The minimum direct gaps of crystals that contain zinc

The table lists the calculated minimum direct gaps of 9 crystals that contain zinc, obtained at the revPBE level with GPAW 26.7.0. The atomic positions and cells came from an earlier relaxation with PBE. The mean atomic mass in the table was not a result of the calculations. It followed directly from the chemical formula.

```json
[
  {"crystal": "TiZnCS (R3m)", "mean atomic mass (u)": 39.33, "minimum direct gap (eV)": 1.103},
  {"crystal": "MgZn2CdO4 (Amm2)", "mean atomic mass (u)": 41.43, "minimum direct gap (eV)": 0.821},
  {"crystal": "TiZnSeC (R3m)", "mean atomic mass (u)": 51.06, "minimum direct gap (eV)": 0.991},
  {"crystal": "ZnCdSn2O6 (Cm)", "mean atomic mass (u)": 51.12, "minimum direct gap (eV)": 1.160},
  {"crystal": "Zn3P2 (Ia-3)", "mean atomic mass (u)": 51.62, "minimum direct gap (eV)": 0.443},
  {"crystal": "CaZn2As2 (P-3m1)", "mean atomic mass (u)": 64.14, "minimum direct gap (eV)": 0.445},
  {"crystal": "Mg2ZnCdSe4 (Pm)", "mean atomic mass (u)": 67.79, "minimum direct gap (eV)": 1.627},
  {"crystal": "Y2ZnSe4 (spinel)", "mean atomic mass (u)": 79.87, "minimum direct gap (eV)": 0.326},
  {"crystal": "MgZnCd2Te4 (I-4)", "mean atomic mass (u)": 103.11, "minimum direct gap (eV)": 1.216}
]
```

The minimum direct gap ranged from 0.326 eV for Y2ZnSe4 to 1.627 eV for Mg2ZnCdSe4. There was no obvious pattern connecting the minimum direct gap to the mean atomic mass in this set. Among the 4 crystals that contain cadmium, the minimum direct gap averaged 1.206 eV, against 0.662 eV among the rest.

The calculations left open whether all of these crystals could be made. A few existed only as predictions on paper.